Computed mean nearest-neighbour distance, density and formation energy across crystals that contain hafnium

Calculations with SIESTA at the WC level have now been completed for 8 crystals that contain hafnium, and the table gives their mean nearest-neighbour distance, density and formation energy. The mean atomic mass is not a calculated result but follows from the formula.

```
crystal             mean nearest-neighbour distance (Å)  density (g/cm³)  mean atomic mass (u)  formation energy (eV/atom)
HfTi3S2O6 (C2/m)                                   2.02             5.28                 40.18                      −2.734
HfNb3O8 (C222)                                     2.01             6.61                 48.77                      −2.893
Zr5Hf3Si8 (Pm)                                     2.59             7.34                 76.02                      −0.977
Ba2HfPbO6 (P4/mmm)                                 2.26             8.29                 75.63                      −2.702
HfTiC2 (C2/m)                                      2.21             9.25                 62.59                      −0.984
ZrHf3Nb2N6 (P-3m1)                                 2.23            11.02                 74.71                      −1.933
LuZrHf2 (Pmm2)                                     3.13            11.31                155.79                       0.028
HfSn (CsCl type)                                   3.05            11.34                148.60                      −0.112
```

Ranked by mean nearest-neighbour distance, LuZrHf2 stands at the top with 3.13 Å and HfNb3O8 at the bottom with 2.01 Å. In general, the mean nearest-neighbour distance is larger where the mean atomic mass is higher, with some exceptions. For HfNb3O8 and HfTi3S2O6, things go the other way: HfNb3O8 leads in mean atomic mass with 48.77 u against 40.18 u, but its mean nearest-neighbour distance is smaller, at 2.01 Å compared with 2.02 Å.